The table below lists the lattice parameter b and band gap of 15 crystals of space group Pm, all calculated at the MS2 level with VASP.

```
crystal      b (Å)  band gap (eV)
Bi4Se4I3Br   4.167            1.7
Pb2TeSe      4.443            0.4
Si4GeSn2C5   3.169            0.0
Si3Sn3N8     3.129            1.6
Ni2Pt2Si3Ge  3.480            0.0
Pd2Pt2Si3Ge  3.569            0.0
Si5SnN8      2.980            3.3
K2Y2S3O      3.881            2.7
Rb2Y2S3O     3.904            2.6
Cs2Y2S3O     3.925            2.3
Ta4CoNi3Si4  3.646            0.0
Al3GaAs2P2   3.941            1.8
Ge5Sn3       4.242            0.0
Ge5Pb3       4.045            0.0
Zr4CoNi3Si4  3.781            0.0
```

Within this table, the band gap and the lattice parameter b show no clear relation to one another. If one separates the 3 crystals that contain yttrium from the others, the mean band gap is 2.5 eV in the first group and 0.7 eV in the second.